**Calculated density, maximum zone-centre phonon frequency without LO shift and formation energy, crystals that contain selenium**

Calculations with PET-OMAD-S in UPET gave the density, maximum zone-centre phonon frequency without LO shift and formation energy of 8 crystals that contain selenium, which are listed in the table. No calculation was needed for the mean atomic mass, which followed from the formula.

| crystal | structure | density (g/cm³) | max. phonon at Γ, no LO shift (cm⁻¹) | formation energy (eV/atom) | mean atomic mass (u) |
|---|---|---|---|---|---|
| Sr6SeCN2 | P4/mmm | 4.366 | 488 | -0.424 | 64.47 |
| ZnCuSe2 | R3m | 5.681 | 215 | -0.350 | 71.72 |
| Cd3SeS2 | P-3m1 | 6.457 | 248 | -0.515 | 80.05 |
| ZnHg3TeSe2S | Amm2 | 7.410 | 232 | -0.240 | 123.09 |
| ZnPb2TeSe2 | Immm | 8.089 | 128 | -0.381 | 127.55 |
| CdPb4Te2Se3 | Cm | 8.218 | 146 | -0.441 | 143.33 |
| Pb6Te3Se2S | C2/m | 8.274 | 151 | -0.445 | 151.33 |
| Hg2PbTe2Se | Imm2 | 7.250 | 140 | -0.150 | 157.09 |

A higher mean atomic mass tended to go with a lower maximum zone-centre phonon frequency without LO shift in this table. Pb6Te3Se2S and ZnPb2TeSe2 did not fit this. The mean atomic mass of Pb6Te3Se2S was higher (151.33 u against 127.55 u), but its maximum zone-centre phonon frequency without LO shift, 151 cm⁻¹, was higher than the 128 cm⁻¹ of ZnPb2TeSe2. At the two ends of the range of maximum zone-centre phonon frequency without LO shift stood Sr6SeCN2 with 488 cm⁻¹ and ZnPb2TeSe2 with 128 cm⁻¹. The 5 crystals that contain tellurium had a mean maximum zone-centre phonon frequency without LO shift of 159 cm⁻¹, the others one of 317 cm⁻¹.